Data set on sheets that contain bismuth, with ionisation energy and minimum direct gap

The table lists ionisation energy and minimum direct gap for 12 sheets that contain bismuth, all calculated with HSE06@PBE in GPAW. These calculations used structures relaxed previously with r2SCAN+D3(BJ).

```
crystal	form	ionisation energy (eV)	minimum direct gap (eV)
Bi2Sb2Te5Se	3 layers	5.029	0.61
BiSb3Se6	2 layers	5.540	0.75
BiSbTeSe2	3 layers	5.595	1.05
SrBiS2F	2 layers	5.416	1.06
Bi3SbTe6	single layer	5.459	1.52
Bi2Te3	single layer	5.648	1.68
Bi2TeSe2	turned 180°, Se over Se	6.030	1.71
Bi2Te2S	single layer	5.716	1.71
AgBiP2Se6	2 layers	6.029	2.43
BiIO	3 layers	6.828	2.67
BiSbI6	single layer	6.632	3.07
BiI3	single layer	6.980	3.48
```

Where the ionisation energy was higher, the minimum direct gap was mostly larger too. BiSb3Se6 and SrBiS2F did not fit the tendency. BiSb3Se6 had the higher ionisation energy, 5.540 eV against 5.416 eV, and still the smaller minimum direct gap, 0.75 eV against 1.06 eV. Another exception was found for BiSbTeSe2 and Bi3SbTe6. The ionisation energy of BiSbTeSe2 was higher (5.595 eV against 5.459 eV for Bi3SbTe6), but its minimum direct gap of 1.05 eV was smaller than the 1.52 eV of Bi3SbTe6. The minimum direct gap ranged from 0.61 eV for Bi2Sb2Te5Se to 3.48 eV for BiI3.